**Calculated elastic constant C33, elastic constant C44 and bulk modulus of crystals that contain tungsten**

The table below lists the elastic constant C33, elastic constant C44 and bulk modulus of 10 crystals that contain tungsten, all calculated with SevenNet-0 in SevenNet.

| crystal | structure | C33 (GPa) | C44 (GPa) | bulk modulus (GPa) |
|---|---|---|---|---|
| CoW | WC type | 541.2 | 74.1 | 348.6 |
| CrWMo2N4 | P-3m1 | 607.4 | 57.0 | 313.0 |
| Fe8W3Mo | P3m1 | 400.3 | 69.3 | 282.6 |
| CoPtW8Si2 | P422 | 322.2 | 65.8 | 268.8 |
| CoPdW8Si2 | P422 | 337.1 | 69.4 | 262.4 |
| WMo6 | R-3 | 266.3 | 34.4 | 261.6 |
| NbW2 | I4/mmm | 296.2 | 36.2 | 257.6 |
| Hf3Ta2WN6 | P-6 | 479.6 | 65.0 | 251.9 |
| TiCo3Rh3W | P-4m2 | 279.1 | 77.5 | 208.3 |
| TiW3C2 | P6_3/mmc | 220.5 | 21.9 | 172.8 |

The highest elastic constant C33 in the table belongs to CrWMo2N4, at 607.4 GPa, and the lowest to TiW3C2, at 220.5 GPa. There is a tendency, rather than a strict rule, for a higher elastic constant C33 to accompany a higher bulk modulus. The trend does not hold for Hf3Ta2WN6 and CoPtW8Si2. Although the elastic constant C33 of Hf3Ta2WN6 is higher (479.6 GPa against 322.2 GPa), its bulk modulus of 251.9 GPa is lower than the 268.8 GPa of CoPtW8Si2.